The values of maximum atomic spin moments in this table are calculated, not measured. They come from HSE03 runs in VASP 6.6.1 for 13 crystals of three elements. PBEsol was used for the preceding structure relaxation. Mean atomic masses are taken from the formulas.

\begin{tabular}{lrrr}
\hline
crystal & structure & max. spin moment of an atom (μB) & mean atomic mass (u) \\
\hline
GdYO3 & P3m1 & 6.8 & 58.83 \\
Li2MnO2 & P-3m1 & 4.5 & 20.16 \\
Mn2ZnS3 & C2/m & 4.5 & 45.24 \\
Mn2ZnS3 & C2/c & 4.5 & 45.24 \\
MnHgTe2 & Pmmm & 4.5 & 127.68 \\
BiFeO3 & cubic perovskite & 4.3 & 62.56 \\
Cr2CdTe4 & spinel & 3.3 & 103.83 \\
LiVBr4 & I4\_1md & 1.9 & 62.92 \\
PrSbTe & P4/nmm & 1.9 & 130.09 \\
NbVO4 & Pmma & 1.7 & 34.64 \\
Rb4MoS4 & P-43m & 1.5 & 62.90 \\
V3WO8 & P2/m & 1.4 & 38.72 \\
V3MoO8 & P2/m & 1.3 & 31.40 \\
\hline
\end{tabular}

These data show no clear trend of mean atomic mass with maximum atomic spin moment. The maximum atomic spin moment ranges from 1.3 μB for V3MoO8 to 6.8 μB for GdYO3.